## Crystals of space group P4/mmm that contain tungsten, with calculated densities of states near the Fermi level

Using FLEUR and LDA, the densities of states near the Fermi level were calculated for 8 crystals of space group P4/mmm that contain tungsten. The results are tabulated below. All calculations start from structures relaxed with r2SCAN. Unlike the other columns, the mean atomic mass is obtained from the formula rather than from the calculations.

| crystal | DOS within 0.2 eV of the Fermi level (states/eV per atom) | mean atomic mass (u) |
|---|---|---|
| Ti3Ru2W | 0.596 | 88.3 |
| Ti3Zn2W | 0.835 | 76.4 |
| Ti3Al2W | 0.683 | 63.6 |
| CuPt2W | 0.450 | 159.4 |
| VWSi2Ge2 | 0.353 | 72.7 |
| TiTaAl5W | 0.552 | 68.4 |
| TaWN2 | 0.543 | 98.2 |
| PtRhW6 | 0.893 | 175.1 |

The density of states near the Fermi level is highest for PtRhW6 and lowest for VWSi2Ge2, with values of 0.893 states/eV per atom and 0.353 states/eV per atom respectively. In this set of crystals, the mean atomic mass shows no clear dependence on the density of states near the Fermi level.